Crystals that contain nickel: formation energy, mean nearest-neighbour distance and density

For 8 crystals that contain nickel I ran LDA calculations in SIESTA. The table shows the resulting formation energy, mean nearest-neighbour distance and density. The mean atomic mass isn't a calculated result. It follows directly from the formula.

| crystal | structure | formation energy (eV/atom) | mean atomic mass (u) | mean nearest-neighbour distance (Å) | density (g/cm³) |
|---|---|---|---|---|---|
| NiCu2Sn | Pm | −0.022 | 76.1 | 2.54 | 9.726 |
| NiPt3Te4 | R3m | −0.157 | 144.3 | 2.58 | 11.170 |
| Ni3Sn | Pmmn | −0.183 | 73.7 | 2.50 | 10.064 |
| Ni2PdPtGe4 | Pm | −0.395 | 88.7 | 2.38 | 10.237 |
| NiPdIr2SiGe3 | Pm | −0.436 | 99.4 | 2.40 | 11.406 |
| In2Ni3S2 | R-3m | −0.535 | 67.1 | 2.29 | 7.352 |
| NiPd2PtSi4 | Pm | −0.639 | 72.4 | 2.36 | 8.782 |
| HfNiIrSi2 | Cccm | −0.859 | 97.1 | 2.38 | 11.561 |

Of all the entries, NiCu2Sn comes out with the highest formation energy (−0.022 eV/atom), while the lowest formation energy belongs to HfNiIrSi2 (−0.859 eV/atom). As a rough trend, the entries with a higher formation energy also have a larger mean nearest-neighbour distance. It doesn't hold for every pair. For In2Ni3S2 I get a formation energy of −0.535 eV/atom and a mean nearest-neighbour distance of 2.29 Å, for HfNiIrSi2 a formation energy of −0.859 eV/atom and a mean nearest-neighbour distance of 2.38 Å, so In2Ni3S2 has the higher formation energy but its mean nearest-neighbour distance is smaller. The 3 crystals that contain silicon have a mean formation energy of −0.645 eV/atom, the others one of −0.258 eV/atom. As a caveat, this kind of calculation can't tell which of these crystals can be made, and a few exist only on paper.